I calculated the density, band gap and net spin moment per atom of 10 crystals of space group Pmn2_1 with r2SCAN, using the unnamed plane-wave code, and put the results in the table below.

| crystal | density (g/cm³) | band gap (eV) | net moment per atom (μB) |
|---|---|---|---|
| MnHO2 | 4.3 | 0.35 | 1.0 |
| MnCu2SiS4 | 3.8 | 1.24 | 0.6 |
| FeAg2GeSe4 | 5.5 | 0.45 | 0.5 |
| SrRu2PbO6 | 8.0 | 0.00 | 0.4 |
| CoAg2GeSe4 | 5.6 | 0.33 | 0.4 |
| VWO4 | 7.2 | 0.00 | 0.4 |
| NbVO4 | 4.7 | 0.00 | 0.3 |
| FeCoB2 | 7.2 | 0.00 | 0.3 |
| TiVO4 | 4.1 | 0.00 | 0.2 |
| VSnO4 | 5.4 | 0.00 | 0.2 |

Averaged over the 4 crystals that contain vanadium, the net spin moment per atom is 0.3 μB. For the rest it is 0.5 μB. Crystals with a larger net spin moment per atom mostly have a larger band gap as well, though not in every case. It doesn't hold for every pair. For MnHO2 I get a net spin moment per atom of 1.0 μB and a band gap of 0.35 eV, for MnCu2SiS4 a net spin moment per atom of 0.6 μB and a band gap of 1.24 eV, so MnHO2 has the larger net spin moment per atom but its band gap is smaller.